Table of Debye temperature, longitudinal speed of sound, mean nearest-neighbour distance and Young's modulus for crystals of 5 elements

The table lists the Debye temperature, longitudinal speed of sound, mean nearest-neighbour distance and Young's modulus of 18 crystals of 5 elements, calculated with SevenNet-0 in SevenNet.

| crystal | structure | elastic Debye temperature (K) | longitudinal speed of sound (km/s) | mean nearest-neighbour distance (Å) | Young's modulus (GPa) |
|---|---|---|---|---|---|
| BaNaHfNbO6 | F-43m | 494.6 | 6.6 | 2.21 | 209 |
| NaLiMgC2O6 | R3 | 487.8 | 5.4 | 1.52 | 64 |
| BaCaTi4Pb2O12 | Amm2 | 359.0 | 4.4 | 1.99 | 98 |
| La2C2BrN4Cl | Pm | 309.8 | 4.8 | 1.88 | 70 |
| La2C2BrN4Cl | P-1 | 315.9 | 4.8 | 1.87 | 73 |
| HfTiTaNbN4 | P2/m | 425.2 | 6.0 | 2.18 | 229 |
| YSc2AlInN5 | C2/m | 597.3 | 7.5 | 2.19 | 237 |
| ScAlSnPbO6 | R3 | 426.8 | 5.7 | 2.05 | 153 |
| Al6Co2Pt2RhRu | I4mm | 307.5 | 5.2 | 2.55 | 119 |
| Li3AlGa2SO5 | P1 | 490.8 | 6.3 | 1.99 | 110 |
| SrCa5GeSnO2 | Amm2 | 332.6 | 5.0 | 2.60 | 76 |
| ZrHfSiGeO8 | Imm2 | 614.8 | 7.5 | 1.88 | 275 |
| ScBiSb2Te3Se3 | Pm | 101.8 | 1.8 | 2.83 | 14 |
| Cs3RbLi2In2Cl12 | R3m | 137.1 | 2.6 | 2.79 | 14 |
| Ti2TaPd3Si2Ge | Pm | 287.3 | 5.0 | 2.54 | 109 |
| Al2GaInSiO8 | Cm | 580.1 | 7.3 | 1.85 | 181 |
| Ti2TaPd3SiGe2 | Pm | 243.7 | 4.6 | 2.54 | 83 |
| Ba4TiTa2FeO12 | I4/mmm | 426.7 | 5.6 | 2.15 | 176 |

- Among the 3 crystals that contain hafnium, the Young's modulus averages 238 GPa, and among the others it averages 105 GPa.
- There is a general tendency for the longitudinal speed of sound to be higher where the Young's modulus is higher.
- BaCaTi4Pb2O12 and NaLiMgC2O6 run against this tendency. Although the Young's modulus of BaCaTi4Pb2O12 is higher, 98 GPa as against 64 GPa, its longitudinal speed of sound (4.4 km/s) is lower than that of NaLiMgC2O6 (5.4 km/s).